**Table of band gaps for crystals that contain sulfur**

Here are 9 crystals that contain sulfur with their band gaps. The values come from LDA calculations run in GPAW 26.7.0. All structures come from an earlier relaxation with r2SCAN+D3(BJ). Mean atomic mass is listed for reference. It follows from the formula.

```
crystal,structure,band gap (eV),mean atomic mass (u)
HfTiSe3S,C2/m,0.00,83
Mg2SbS2,P6_3/mmc,0.00,47
TiMoS4,P-6m2,0.00,45
InS,P6_3/mmc,0.62,73
Sn3Se4S2,C2/m,0.65,82
Zr2Hf3S10,C2/m,0.74,69
WSeS,P6_3mc,0.88,98
Hg4Se3S,Cc,1.00,134
Si3GeS8,I-42m,1.06,34
```

Sorting by band gap tells little about mean atomic mass. The two look unrelated in this set.